# Formation energy, band gap, volume per atom and density of crystals of space group P6_3mc that contain nitrogen

Calculated formation energy, band gap, volume per atom and density for 10 crystals of space group P6_3mc that contain nitrogen (r2SCAN, VASP 6.6.1).

```
crystal  formation energy (eV/atom)  band gap (eV)  volume per atom (Å³)  density (g/cm³)
WMo3N4                        -0.48           0.00                  10.1           10.836
AgSnN                          0.38           0.00                  16.4            8.101
TiRuCN                        -0.41           0.00                  10.7            6.812
CrN                           -0.51           0.00                   8.1            6.742
In4PN3                        -0.10           0.00                  17.8            6.207
AlGa2N3                       -1.01           2.97                  11.1            5.202
NaSnN                         -0.21           1.50                  17.4            4.949
AlB3N4                        -1.21           5.57                   7.0            3.431
Sc2BN3                        -1.15           2.39                  11.9            3.312
Al2BN3                        -1.27           4.95                   9.0            3.294
```

Most crystals with a larger volume per atom have a higher formation energy too, but the trend is not strict. Compare Sc2BN3 with WMo3N4: Sc2BN3 has the larger volume per atom (11.9 Å³ against 10.1 Å³) but the lower formation energy (-1.15 eV/atom against -0.48 eV/atom). Range of volume per atom: from 7.0 Å³ for AlB3N4 up to 17.8 Å³ for In4PN3.